# Calculated lattice parameter c and mean nearest-neighbour distance for crystals of space group P6_222 that contain germanium

The values in this table were calculated, not taken from elsewhere: lattice parameter c and mean nearest-neighbour distance for 7 crystals of space group P6_222 that contain germanium, from PET-OMat-S runs in UPET 0.3.1.

| crystal | c (Å) | mean nearest-neighbour distance (Å) |
|---|---|---|
| GeO2 | 5.947 | 1.7501 |
| VGe2 | 6.579 | 2.5990 |
| TiGe2 | 6.748 | 2.6663 |
| TaGe2 | 6.781 | 2.6795 |
| NbGe2 | 6.798 | 2.6855 |
| GeS2 | 7.034 | 2.2619 |
| GeSe2 | 7.408 | 2.4226 |

GeSe2 had the largest lattice parameter c in the table (7.408 Å), and GeO2 had the smallest lattice parameter c (5.947 Å). I could not see any clear link between the mean nearest-neighbour distance and the lattice parameter c in these results.